## Films with (001) faces, ionisation energy, surface energy, electron affinity and mean nearest-neighbour distance

Values for ionisation energy, surface energy, electron affinity and mean nearest-neighbour distance of 14 films with (001) faces come from r2SCAN calculations run in the unnamed code.

```
crystal        crystal structure    film  ionisation energy (eV)  surface energy (J/m²)  electron affinity (eV)  mean nearest-neighbour distance (Å)
Nb2Cu3O8(001)                P-1   5.8 Å                     6.6                   0.82                    6.11                                 1.85
Ge2SnO6(001)                C2/c   7.9 Å                     7.5                   1.53                    5.85                                 1.80
CdO(001)                P4_2/mnm   5.4 Å                     5.6                   1.10                    4.83                                 2.14
LaBiO4(001)                 C2/c  10.3 Å                     5.9                   1.04                    4.81                                 2.13
AlSiP3(001)                 Pnma  12.1 Å                     5.3                   0.75                    4.67                                 2.24
SiO2(001)                 rutile  12.1 Å                     6.9                   2.92                    3.57                                 1.72
WPbO4(001)                I4_1/a   6.0 Å                     7.5                   0.32                    3.54                                 1.90
PbS(001)               rock salt  14.9 Å                     4.4                   0.25                    3.34                                 2.83
Al2O3(001)                  C2/m   5.5 Å                     6.8                   1.16                    2.98                                 1.74
ZrTiO4(001)                 P2/c   5.1 Å                     6.4                   1.15                    2.93                                 1.89
HfO2(001)                 P2_1/c  10.5 Å                     7.5                   1.71                    2.76                                 1.99
CaBr2(001)                rutile   4.4 Å                     7.7                   0.25                    2.22                                 2.79
LiBr(001)              rock salt  16.5 Å                     6.9                   0.16                    1.17                                 2.68
RbF(001)               rock salt  17.2 Å                     6.1                   0.19                    0.34                                 2.79
```

The largest mean nearest-neighbour distance belongs to PbS(001) (2.83 Å) and the smallest to SiO2(001) (1.72 Å). Crystals with a higher surface energy mostly have a smaller mean nearest-neighbour distance. CdO(001) and WPbO4(001) go against this: CdO(001) has the higher surface energy (1.10 J/m² vs 0.32 J/m²), yet its mean nearest-neighbour distance is larger (2.14 Å vs 1.90 Å).